### Overview of mean nearest-neighbour distance, effective electron mass and formation energy in crystals of four elements

For 10 crystals of four elements, the mean nearest-neighbour distance, effective electron mass and formation energy were calculated with revTPSS in VASP. The results are given below. Whether each of these crystals can actually be made is not shown by such calculations, and some exist only on paper.

```
crystal      structure  mean nearest-neighbour distance (Å)  electron mass (mₑ)  formation energy (eV/atom)
Li2TiTeO6           R3                               1.9304                0.99                     -2.0323
TiSi2SnO8         Pmmm                               1.8619                0.87                     -2.3572
CaMoPb2O6        Fm-3m                               2.1562                0.70                     -1.7872
Th2SiGeO8        I-4m2                               1.8190                0.64                     -3.0958
Li2TaSbO6          R-3                               1.9724                0.64                     -2.1913
Hf2SiSnO8        I-4m2                               1.8507                0.53                     -2.7526
Al4SbAs2P          R3m                               2.4563                0.32                     -0.3509
AlIn2BO6           R32                               1.6706                0.31                     -1.9906
Y2AlGa3N6           Cm                               1.9781                0.29                     -0.8750
Al2Ga2InAs5         Cm                               2.4729                0.07                     -0.3311
```

The formation energy ranges from -3.0958 eV/atom for Th2SiGeO8 to -0.3311 eV/atom for Al2Ga2InAs5. In general, a higher formation energy goes with a larger mean nearest-neighbour distance in this table. One exception is AlIn2BO6 compared with TiSi2SnO8. Its formation energy of -1.9906 eV/atom exceeds the -2.3572 eV/atom of TiSi2SnO8, while its mean nearest-neighbour distance of 1.6706 Å is smaller than the 1.8619 Å of TiSi2SnO8. Splitting the table, the 7 crystals that contain oxygen give a mean formation energy of -2.3153 eV/atom and the others a mean of -0.5190 eV/atom.